### Crystals of space group R-3m: formation energy, density and mean nearest-neighbour distance

The table lists the formation energy, density and mean nearest-neighbour distance of 10 crystals of space group R-3m, calculated with LDA in VASP 6.6.1. The mean atomic mass column is taken from the formulas rather than computed.

| crystal | formation energy (eV/atom) | density (g/cm³) | mean atomic mass (u) | mean nearest-neighbour distance (Å) |
|---|---|---|---|---|
| CdSiN2 | 0.259 | 4.8 | 42.1 | 1.79 |
| BaSrCuBrO2 | -2.301 | 4.8 | 66.7 | 2.26 |
| Rb2CdSe2O6 | -1.557 | 5.0 | 48.8 | 1.97 |
| KCd4P3 | -0.181 | 5.3 | 72.7 | 2.65 |
| NaCd4P3 | -0.137 | 5.5 | 70.7 | 2.62 |
| RbCd4P3 | -0.177 | 5.5 | 78.5 | 2.67 |
| Ti5CN4 | -1.949 | 5.5 | 30.7 | 2.09 |
| GaAlSb2 | 0.020 | 6.2 | 85.1 | 2.83 |
| Zr3V2CN4 | -1.623 | 7.1 | 44.4 | 2.16 |
| AgBiF4 | -2.054 | 7.5 | 65.5 | 2.32 |

Of all entries, GaAlSb2 has the largest mean nearest-neighbour distance, at 2.83 Å, and CdSiN2 the smallest, at 1.79 Å. As the mean nearest-neighbour distance rises, the mean atomic mass mostly rises too, though not in every case.

Ti5CN4 runs against this trend: its mean nearest-neighbour distance is larger than that of CdSiN2 (2.09 Å against 1.79 Å), yet its mean atomic mass, at 30.7 u, is lower than the 42.1 u of CdSiN2. Down the group, the mean nearest-neighbour distance rises at every step: NaCd4P3 2.62 Å, KCd4P3 2.65 Å, RbCd4P3 2.67 Å.

Calculations of this kind do not show whether all of these crystals can be made, and some exist only on paper.